# Table of substitution energy, change in volume per atom and distance to the site's neighbours for point defects in crystals that contain titanium

This exercise uses calculated data for 10 point defects in crystals that contain titanium. The table gives substitution energy, change in volume per atom and distance to the site's neighbours, obtained with PET-OMAD-S in UPET 0.3.1.

<table>
<tr><th>crystal</th><th>crystal structure</th><th>defect</th><th>substitution energy (eV)</th><th>change in volume (%)</th><th>mean distance to neighbours (Å)</th></tr>
<tr><td>HfTi3Be4Si4</td><td>P2/m</td><td>Y-doped, cell of 24 atoms</td><td>0.40</td><td>4.41</td><td>2.7631</td></tr>
<tr><td>Ti5Si3C</td><td>P6_3/mcm</td><td>Zr-doped, cell of 36 atoms</td><td>0.56</td><td>1.56</td><td>2.6593</td></tr>
<tr><td>BaTiO3</td><td>Amm2</td><td>Cs-doped, +1% biaxial strain in the (001) plane, cell of 30 atoms</td><td>4.29</td><td>0.90</td><td>2.8996</td></tr>
<tr><td>Ti2SeS</td><td>Imm2</td><td>Nb-doped, cell of 32 atoms</td><td>1.04</td><td>0.41</td><td>2.5425</td></tr>
<tr><td>TiSi</td><td>Pnma</td><td>As-doped, cell of 32 atoms</td><td>0.28</td><td>0.37</td><td>2.5872</td></tr>
<tr><td>TiTaWC3</td><td>I4mm</td><td>Nb-doped, cell of 30 atoms</td><td>0.18</td><td>0.04</td><td>2.1967</td></tr>
<tr><td>Ti4As3</td><td>I-43d</td><td>Ga-doped, cell of 28 atoms</td><td>0.94</td><td>0.03</td><td>2.6604</td></tr>
<tr><td>TiS</td><td>NiAs type</td><td>V-doped, cell of 36 atoms</td><td>1.19</td><td>−0.61</td><td>2.4202</td></tr>
<tr><td>TiAlCu2</td><td>Heusler</td><td>Si-doped, cell of 32 atoms</td><td>0.38</td><td>−0.64</td><td>2.5508</td></tr>
<tr><td>TiNb3Mo2C3</td><td>P3m1</td><td>V-doped, cell of 36 atoms</td><td>0.50</td><td>−0.68</td><td>2.0511</td></tr>
</table>

A tendency appears when we sort by the distance to the site's neighbours. As the distance to the site's neighbours becomes larger, the change in volume per atom mostly becomes larger. Ga-doped Ti4As3 and Nb-doped Ti2SeS run against this tendency. Although Ga-doped Ti4As3 has the larger distance to the site's neighbours (2.6604 Å, compared with 2.5425 Å for Nb-doped Ti2SeS), its change in volume per atom of 0.03 % is smaller than the 0.41 % of Nb-doped Ti2SeS. Likewise, Si-doped TiAlCu2 does not follow the tendency when set beside Nb-doped TiTaWC3. Its distance to the site's neighbours of 2.5508 Å is larger than the 2.1967 Å of Nb-doped TiTaWC3. Its change in volume per atom of −0.64 % is nevertheless smaller than the 0.04 % of Nb-doped TiTaWC3. Two conventions apply. The defects are neutral. Their energies are for atoms exchanged with the pure elements.